**Table of formation energy and volume per atom: crystals that contain thallium**

Calculated with r2SCAN+SOC in the unnamed code, the formation energy and volume per atom of 6 crystals that contain thallium are collected in the table below. The mean atomic mass is not a calculated result but follows from the formula.

| crystal | mean atomic mass (u) | formation energy (eV/atom) | volume per atom (Å³) |
|---|---|---|---|
| Tl2BC2 (I4/mmm) | 88.7 | 1.138 | 15.272 |
| TlCuTe2 (I-42d) | 130.8 | -0.173 | 31.320 |
| TlCu2BSe4 (I-4) | 82.3 | -0.205 | 21.014 |
| TlAgSe2 (I-42d) | 117.5 | -0.246 | 29.097 |
| TlCuSe2 (I-42d) | 106.5 | -0.296 | 25.544 |
| RbTlTe2 (P6_3/mmc) | 136.3 | -0.505 | 37.936 |

The largest volume per atom in the table belongs to RbTlTe2, at 37.936 Å³, and the smallest to Tl2BC2, at 15.272 Å³. Where the mean atomic mass is higher, the volume per atom is usually larger too. Compare Tl2BC2 with TlCu2BSe4: the mean atomic mass is 88.7 u against 82.3 u, while the volume per atom is 15.272 Å³ against 21.014 Å³, so Tl2BC2 has the smaller volume per atom despite the higher mean atomic mass.